**Results for crystals of two elements: Young's modulus and elastic constant C11**

For 10 crystals of two elements, the table shows the Young's modulus and elastic constant C11. These were obtained from SevenNet-l3i5 calculations in SevenNet.

```json
[
  {"crystal": "Li2Lu", "structure": "cubic Laves", "Young's modulus (GPa)": 34.6, "C11 (GPa)": 42.42},
  {"crystal": "In2Ni", "structure": "I4/mcm", "Young's modulus (GPa)": 62.5, "C11 (GPa)": 117.29},
  {"crystal": "SiC", "structure": "P3m1", "Young's modulus (GPa)": 126.7, "C11 (GPa)": 362.13},
  {"crystal": "Ni3Sn", "structure": "Cu3Au type", "Young's modulus (GPa)": 158.4, "C11 (GPa)": 218.02},
  {"crystal": "ZnO", "structure": "rock salt", "Young's modulus (GPa)": 161.3, "C11 (GPa)": 227.87},
  {"crystal": "Ni2Pd", "structure": "P-3m1", "Young's modulus (GPa)": 171.6, "C11 (GPa)": 275.73},
  {"crystal": "Fe3Si", "structure": "Pm-3n", "Young's modulus (GPa)": 179.1, "C11 (GPa)": 363.45},
  {"crystal": "Ta2C", "structure": "CdI2 type", "Young's modulus (GPa)": 255.2, "C11 (GPa)": 374.95},
  {"crystal": "CoNi3", "structure": "Cu3Au type", "Young's modulus (GPa)": 270.7, "C11 (GPa)": 321.62},
  {"crystal": "TaIr3", "structure": "Cu3Au type", "Young's modulus (GPa)": 307.7, "C11 (GPa)": 465.88}
]
```

At the top of the range in elastic constant C11 stands TaIr3, with 465.88 GPa. At the bottom stands Li2Lu, with 42.42 GPa. Most crystals with a higher elastic constant C11 also have a higher Young's modulus. The rule is not strict. The tendency fails for SiC and ZnO. Of the two, SiC has the higher elastic constant C11, with 362.13 GPa against 227.87 GPa. But the Young's modulus of SiC is lower: 126.7 GPa against 161.3 GPa.